Computed values: distance to the site's neighbours, change in volume per atom and maximum gap near the Fermi level of point defects in crystals that contain sulfur

Here are 20 point defects in crystals that contain sulfur. For each one the table gives the distance to the site's neighbours, change in volume per atom and maximum gap near the Fermi level. These are calculated values, from PBE+D3(BJ) runs in VASP 6.6.1.

```
crystal     crystal structure                                                               defect  mean distance to neighbours (Å)  change in volume (%)  max. gap near the Fermi level (eV)
SnS2                CdI2 type                     25% Ga, +1.6% biaxial strain in the (0001) plane                           2.5148                −7.556                               0.648
TiSnS4                  P-3m1  N-doped, −0.8% biaxial strain in the (0001) plane, cell of 24 atoms                           1.9381                −2.624                               0.459
HfSeS                    P3m1                                           Ta-doped, cell of 27 atoms                           2.5421                −2.002                               0.235
HfS2                CdI2 type    N-doped, −1% biaxial strain in the (0001) plane, cell of 27 atoms                           2.0407                −1.816                               0.977
ZrHfSe2S2                P3m1                                            N-doped, cell of 24 atoms                           2.0673                −1.643                               0.272
MoS2                 P6_3/mmc                     6.25% As, +2% biaxial strain in the (0001) plane                           2.5323                −1.327                               0.257
ZrHf3Se4S4               P3m1                                            P-doped, cell of 36 atoms                           2.5228                −1.094                               0.382
MoSeS                    P3m1                                                              8.33% V                           2.3584                −0.901                               0.268
WMoSe2S2                 P3m1                                                             8.33% Cl                           2.4869                −0.753                               0.239
HfSn4Se3S7                 Cm                                           As-doped, cell of 30 atoms                           2.7329                −0.547                               0.315
La4Se3S3               Pmc2_1                                                             8.33% Cl                           3.0181                −0.138                               0.534
BiSbTe2S                  R3m                                                             14.3% Pb                           2.8735                 0.188                               0.546
WMo2Se3S3                  Cm                                           Sb-doped, cell of 27 atoms                           2.7333                 0.316                               0.587
HfSnS4                  P-3m1                                           Se-doped, cell of 24 atoms                           2.6704                 0.809                               0.809
Sb4Se3S3               Pmc2_1                                           Te-doped, cell of 40 atoms                           3.0836                 0.822                               0.834
WMo3Se7S                 P3m1                                            I-doped, cell of 36 atoms                           2.7663                 0.959                               0.388
ZrSeS                    P3m1                                            I-doped, cell of 27 atoms                           2.9649                 1.497                               0.484
Sn3Se4S2                 P3m1                                                             12.5% Cl                           2.7987                 1.622                               0.392
WMoS4                   P-3m1                                           In-doped, cell of 48 atoms                           2.5309                 1.655                               0.269
WMoSeS3                    Cm                                                             16.7% Sb                           2.8316                 4.625                               0.209
```

Here distance to the site's neighbours and change in volume per atom mostly rise together. A larger distance to the site's neighbours usually comes with a larger change in volume per atom. La4Se3S3 with 8.33% Cl and In-doped WMoS4 break the pattern. With 3.0181 Å against 2.5309 Å, La4Se3S3 with 8.33% Cl has the larger distance to the site's neighbours. Its change in volume per atom of −0.138 % is smaller than the 1.655 % of In-doped WMoS4. Take the averages. The 5 crystals that contain tungsten come to 1.360 % in change in volume per atom, and the rest to −0.981 %. The change in volume per atom ranges from −7.556 % for SnS2 with 25% Ga to 4.625 % for WMoSeS3 with 16.7% Sb. SnS2 with 25% Ga and Ta-doped HfSeS have almost the same distance to the site's neighbours: 2.5148 Å and 2.5421 Å. Their change in volume per atom differs clearly, −7.556 % against −2.002 %.